For 13 point defects in crystals that contain aluminium I have put together the density of states near the Fermi level and distance to the site's neighbours below. None of these numbers are measured. They come from LDA calculations run in VASP 6.6.1.

| crystal | crystal structure | defect | DOS within 0.4 eV of the Fermi level (states/eV per atom) | mean distance to neighbours (Å) |
|---|---|---|---|---|
| ZrHf2Al | Pmm2 | Ta-doped, cell of 32 atoms | 0.891 | 2.9959 |
| Mn2AlAg | P4/mmm | 6.25% Cu | 0.850 | 2.6665 |
| ZrHfAl | Ima2 | 25% W | 0.784 | 3.1471 |
| NbCrAlC | P6_3mc | Cl-doped, cell of 32 atoms | 0.606 | 2.3189 |
| AlW3C2 | P6_3/mmc | 16.7% Ga | 0.602 | 2.8937 |
| Al8Co3Ni4Rh | P4/mmm | 6.25% Cd | 0.498 | 2.7116 |
| AlCu6Ir | R-3m | Sn-doped, cell of 32 atoms | 0.491 | 2.5597 |
| Ti2AlC | P6_3/mmc | 12.5% Zn | 0.442 | 2.9274 |
| Mg5Al3 | C2 | 5% Cd | 0.408 | 3.0041 |
| Al4CuPt | I422 | Sn-doped, cell of 24 atoms | 0.351 | 3.0238 |
| Al5Cu2 | P-1 | Ga-doped, cell of 35 atoms | 0.321 | 2.7134 |
| Al3Ir | P6_3/mmc | 16.7% Ga | 0.248 | 2.7388 |
| NbAl3 | I4/mmm | Hf-doped, cell of 36 atoms | 0.191 | 2.8189 |

The distance to the site's neighbours is largest for ZrHfAl with 25% W (3.1471 Å) and smallest for Cl-doped NbCrAlC (2.3189 Å). I could not find any clear connection between the distance to the site's neighbours and the density of states near the Fermi level in these crystals. With a distance to the site's neighbours of 2.9959 Å, Ta-doped ZrHf2Al is very close to Sn-doped Al4CuPt at 3.0238 Å. Even so, the density of states near the Fermi level of Ta-doped ZrHf2Al is 0.891 states/eV per atom, clearly apart from the 0.351 states/eV per atom of Sn-doped Al4CuPt.